Results for crystals of four elements: maximum zone-centre phonon frequency without LO shift and elastic constant C12

The table below lists the maximum zone-centre phonon frequency without LO shift and elastic constant C12 of 10 crystals of four elements, calculated with Stillinger-Weber in LAMMPS.

| crystal | structure | max. phonon at Γ, no LO shift (cm⁻¹) | C12 (GPa) |
|---|---|---|---|
| Cd5TeSe2S2 | I-4m2 | 372 | 27 |
| Cd6TeSe4S | P3m1 | 353 | 33 |
| Cd3Hg2Te3Se2 | R3m | 239 | 33 |
| Zn3Hg3Te4Se2 | P3m1 | 305 | 37 |
| Hg4Te2SeS | P-42m | 323 | 39 |
| Hg4TeSe2S | P-42m | 325 | 43 |
| Zn5HgTe5S | P3m1 | 392 | 46 |
| Zn4HgSe2S3 | R3m | 456 | 56 |
| Zn5CdSeS5 | P3m1 | 461 | 58 |
| Zn6Cd2SeS7 | P3m1 | 459 | 58 |

Averaged over the 7 crystals that contain tellurium, the elastic constant C12 is 37 GPa. The remaining crystals average 57 GPa. Crystals with a higher maximum zone-centre phonon frequency without LO shift generally have a higher elastic constant C12 as well, although the trend is not without exceptions. Compare Cd5TeSe2S2 with Zn3Hg3Te4Se2: the former has the higher maximum zone-centre phonon frequency without LO shift, at 372 cm⁻¹ against 305 cm⁻¹, but its elastic constant C12 of 27 GPa is lower than the 37 GPa of Zn3Hg3Te4Se2.